Crystals of space group I4/mcm: mean nearest-neighbour distance, elastic constant C44 and elastic constant C11

For 11 crystals of space group I4/mcm, the table gives the mean nearest-neighbour distance, elastic constant C44 and elastic constant C11 as obtained from r2SCAN calculations carried out with the unnamed code.

```
crystal  mean nearest-neighbour distance (Å)  C44 (GPa)  C11 (GPa)
NaGaTe2                                 2.84         11       28.2
RuGe2                                   2.55         76      291.4
InRuSn4                                 2.89          5      122.8
CuIr2                                   2.39         78      345.0
Th2InH4                                 2.24         59      181.1
CoMo2                                   2.48        135      431.0
Hf2Co                                   2.68         38      197.2
CoGe2                                   2.49         50      312.1
Ta2Ni                                   2.56        104      358.3
In2Pt                                   2.83         27      156.3
V2Co                                    2.40         74      319.4
```

Crystals with a larger mean nearest-neighbour distance tend to have a lower elastic constant C44, although the trend is not without exceptions. Ta2Ni and Th2InH4 go against this trend. Ta2Ni has the larger mean nearest-neighbour distance of the two (2.56 Å against 2.24 Å), yet its elastic constant C44, 104 GPa, is higher than that of Th2InH4, 59 GPa. The largest mean nearest-neighbour distance in the table belongs to InRuSn4 (2.89 Å), the smallest to Th2InH4 (2.24 Å).